# Calculated density of states near the Fermi level, Young's modulus and elastic constant C11 of crystals that contain antimony

The table lists the density of states near the Fermi level, Young's modulus and elastic constant C11 of 6 crystals that contain antimony, calculated with PBE+D3(BJ) in CP2K 2026.2.

| crystal | structure | DOS within 0.2 eV of the Fermi level (states/eV per atom) | Young's modulus (GPa) | C11 (GPa) |
|---|---|---|---|---|
| GaInSbP | R3m | 0.15 | 77.1 | 104.19 |
| AlBSbAs | R3m | 0.20 | 135.7 | 160.75 |
| GaInSbAs | R3m | 0.12 | 58.9 | 77.84 |
| Ga4SbPN2 | I-42m | 0.21 | 93.3 | 140.22 |
| Cd2SbCl | R3m | 0.19 | 12.2 | 48.32 |
| AlBSbN | R3m | 0.14 | 154.2 | 214.03 |

Ordered by Young's modulus, the crystals fall in exactly the same sequence as when ordered by elastic constant C11, with no exception. In this set, Cd2SbCl has the lowest Young's modulus, 12.2 GPa, and AlBSbN the highest, 154.2 GPa.

These calculations do not show whether all of these crystals can be made, and some exist only on paper.